Calculated distance to the site's neighbours, density of states near the Fermi level and change in volume per atom for point defects in crystals that contain silicon

This table holds distance to the site's neighbours, density of states near the Fermi level and change in volume per atom for 9 point defects in crystals that contain silicon, each obtained from PBEsol calculations run in Quantum ESPRESSO.

| crystal | crystal structure | defect | mean distance to neighbours (Å) | DOS within 0.4 eV of the Fermi level (states/eV per atom) | change in volume (%) |
|---|---|---|---|---|---|
| Si7C | P-4m2 | O-doped, cell of 32 atoms | 2.33 | 0.06 | 0.39 |
| WSi2 | I4/mmm | Ge-doped, cell of 27 atoms | 2.64 | 0.13 | 0.65 |
| Si4GeC3 | P-43m | 25% P | 1.97 | 0.15 | −1.94 |
| SiGe2Sn3 | Imm2 | 25% As | 2.62 | 0.22 | 0.95 |
| Si3C | P-4m2 | 16.7% Al | 2.39 | 0.29 | −0.43 |
| ZrTiSi4 | F222 | 25% As | 2.91 | 0.33 | 2.52 |
| NbSiC2 | R3m | Ga-doped, cell of 28 atoms | 2.07 | 0.37 | 1.23 |
| SrAlSi | P-6m2 | In-doped, cell of 24 atoms | 2.55 | 0.39 | 1.18 |
| Al2CoNi4Si3 | Amm2 | 25% Ag | 3.04 | 0.46 | 13.34 |

Of all entries, Al2CoNi4Si3 with 25% Ag reaches the highest density of states near the Fermi level (0.46 states/eV per atom), while O-doped Si7C has the lowest (0.06 states/eV per atom). Crystals with a larger change in volume per atom mostly have a higher density of states near the Fermi level as well. The trend breaks for O-doped Si7C and Si4GeC3 with 25% P. Although the change in volume per atom of O-doped Si7C is larger, at 0.39 % against −1.94 %, its density of states near the Fermi level of 0.06 states/eV per atom is lower than the 0.15 states/eV per atom of Si4GeC3 with 25% P.